For 10 crystals that contain yttrium, band gap and effective hole mass were computed using r2SCAN in Quantum ESPRESSO 7.5, and the results are collected below. Structures used here were first relaxed at the PBEsol level. No calculation lies behind the mean atomic mass. It is fixed by the composition in the formula.

| crystal | band gap (eV) | hole mass (mₑ) | mean atomic mass (u) |
|---|---|---|---|
| Y2Si2O7 (P2_1/m) | 5.89 | 4.15 | 31.45 |
| YScSi2O7 (C2) | 5.45 | 2.42 | 27.46 |
| Y4N3F3 (C2) | 2.04 | 2.32 | 45.46 |
| YAlN2 (P3m1) | 2.19 | 2.05 | 35.98 |
| Y2Mn2O7 (Fd-3m) | 1.55 | 1.71 | 36.33 |
| YSc3B2N6 (Cm) | 2.44 | 1.51 | 27.45 |
| YAlO3 (R-3c) | 5.80 | 0.95 | 32.78 |
| Y2O3 (P-3m1) | 4.75 | 0.93 | 45.16 |
| YAlO3 (cubic perovskite) | 3.45 | 0.75 | 32.78 |
| YSc3Al2N6 (Cm) | 2.50 | 0.66 | 30.15 |

For these entries, effective hole mass and band gap appear unrelated.